We report the distance to the site's neighbours and maximum gap near the Fermi level of 13 fluorine-doped crystals, calculated at the PBEsol level with Quantum ESPRESSO.

\begin{tabular}{lrrrr}
\hline
crystal & crystal structure & defect & mean distance to neighbours (Å) & max. gap near the Fermi level (eV) \\
\hline
NaO & P-62m & F-doped, cell of 36 atoms & 2.219 & 2.146 \\
K2O & antifluorite & F-doped, cell of 24 atoms & 2.897 & 1.434 \\
HfSO & P2\_13 & F-doped, cell of 24 atoms & 2.202 & 2.662 \\
K3Ta2NbO9 & P4/mmm & F-doped, cell of 60 atoms & 2.175 & 1.710 \\
GeO2 & P4\_2/mnm & F-doped, −2\% biaxial strain in the (001) plane, cell of 24 atoms & 2.047 & 1.290 \\
HfSi3O8 & C2 & F-doped, cell of 24 atoms & 1.651 & 4.048 \\
Al4Bi2O9 & Pbam & F-doped, cell of 30 atoms & 1.863 & 2.196 \\
HfTi3O8 & C222 & F-doped, cell of 36 atoms & 2.169 & 2.578 \\
Ga3PO7 & R3m & F-doped, cell of 33 atoms & 1.645 & 2.870 \\
Ba2TiPbO6 & Fm-3m & F-doped, cell of 30 atoms & 2.244 & 0.874 \\
BaGeP2O8 & C2/m & F-doped, cell of 36 atoms & 1.629 & 3.696 \\
SrTiO3 & cubic perovskite & F-doped, cell of 40 atoms & 2.056 & 1.948 \\
SnO2 & I4\_1/amd & F-doped, cell of 30 atoms & 2.258 & 1.107 \\
\hline
\end{tabular}

The largest distance to the site's neighbours in the table belongs to F-doped K2O (2.897 Å), the smallest to F-doped BaGeP2O8 (1.629 Å). Crystals with a larger distance to the site's neighbours tend to have a smaller maximum gap near the Fermi level. An exception is F-doped NaO, whose distance to the site's neighbours of 2.219 Å exceeds that of F-doped GeO2 (2.047 Å), yet whose maximum gap near the Fermi level (2.146 eV) is larger than that of F-doped GeO2 (1.290 eV).